I calculated the density of states near the Fermi level, maximum zone-centre phonon frequency without LO shift and lattice parameter a of 6 crystals of the CdI2 type with r2SCAN+D3(BJ), using the unnamed plane-wave code, and the values are collected in the table below.

| crystal | DOS within 0.2 eV of the Fermi level (states/eV per atom) | max. phonon at Γ, no LO shift (cm⁻¹) | a (Å) |
|---|---|---|---|
| TaO2 | 0.70 | 598.13 | 3.028 |
| NiS2 | 0.39 | 364.64 | 3.345 |
| SiTe2 | 0.40 | 333.56 | 3.779 |
| NiSe2 | 0.44 | 276.13 | 3.542 |
| PtSe2 | 0.14 | 228.39 | 3.730 |
| HfTe2 | 0.16 | 181.91 | 3.972 |

Where the maximum zone-centre phonon frequency without LO shift is higher, the density of states near the Fermi level is mostly higher as well. NiS2 and NiSe2 don't fit the trend. Although NiS2 has the higher maximum zone-centre phonon frequency without LO shift (364.64 cm⁻¹ versus 276.13 cm⁻¹), its density of states near the Fermi level is lower: 0.39 states/eV per atom against 0.44 states/eV per atom. The spread in density of states near the Fermi level is set by TaO2, at 0.70 states/eV per atom, and PtSe2, at 0.14 states/eV per atom.